This entry collects effective electron mass and band gap for 7 crystals that contain oxygen. The values come from LDA calculations carried out in the unnamed plane-wave code. The crystal structures were relaxed beforehand with PBE. No calculation is needed for the mean atomic mass, which is determined by the formula.

<table>
<tr><th>crystal</th><th>structure</th><th>mean atomic mass (u)</th><th>electron mass (mₑ)</th><th>band gap (eV)</th></tr>
<tr><td>LiNO3</td><td>R-3c</td><td>13.8</td><td>4.04</td><td>2.9</td></tr>
<tr><td>MgSnB2O6</td><td>R-3</td><td>26.1</td><td>0.69</td><td>3.5</td></tr>
<tr><td>CaSnB2O6</td><td>R-3</td><td>27.6</td><td>0.70</td><td>3.6</td></tr>
<tr><td>Mg2ZnGeO4</td><td>Amm2</td><td>31.3</td><td>0.83</td><td>1.3</td></tr>
<tr><td>SrSnB2O6</td><td>R-3</td><td>32.4</td><td>0.65</td><td>3.5</td></tr>
<tr><td>ZnSnO3</td><td>R3c</td><td>46.4</td><td>0.17</td><td>1.0</td></tr>
<tr><td>Mg2ZnHgO4</td><td>Amm2</td><td>47.3</td><td>0.20</td><td>0.6</td></tr>
</table>

There is a broad tendency for the mean atomic mass to fall as the effective electron mass rises, with some exceptions. Compare Mg2ZnGeO4 and MgSnB2O6: the effective electron mass is larger for Mg2ZnGeO4 (0.83 mₑ as opposed to 0.69 mₑ), yet the mean atomic mass of Mg2ZnGeO4 is higher, at 31.3 u against 26.1 u. Moving one element down its group gives the series MgSnB2O6 0.69 mₑ, CaSnB2O6 0.70 mₑ, SrSnB2O6 0.65 mₑ. The effective electron mass goes up at some steps and down at others. Splitting the table, the 4 crystals that contain tin give a mean effective electron mass of 0.55 mₑ, while the others give 1.69 mₑ.